**Band gaps in crystals of four elements, computed values**

Below are 8 crystals of four elements. We calculated their band gaps with LDA, using ABINIT. The crystal structures were relaxed beforehand with another method, PBE. Note the difference: the mean atomic mass is not computed. It is fixed by the formula.

```
crystal,structure,mean atomic mass (u),band gap (eV)
TiHgSbN,P3m1,96,0.0
AlInSbAs,Pmm2,85,0.0
Ga4Sb2AsP,Pm,79,0.0
PbSbAsO6,P312,56,1.9
ZrHf2TiO8,I-42m,52,3.3
BaSrTi2O6,P4/mmm,42,1.7
Li2ZrMoO6,R3,30,2.6
Li2TiMoO6,R3,25,2.6
```

- Take the 5 crystals that contain oxygen. On average, their band gap is 2.4 eV. The other crystals average 0.0 eV.
- Compare the mean atomic mass and band gap columns. Mostly, where the mean atomic mass is higher, the band gap is smaller.
- Compare ZrHf2TiO8 (mean atomic mass 52 u, band gap 3.3 eV) with Li2ZrMoO6 (mean atomic mass 30 u, band gap 2.6 eV). ZrHf2TiO8 has the higher mean atomic mass, yet the larger band gap.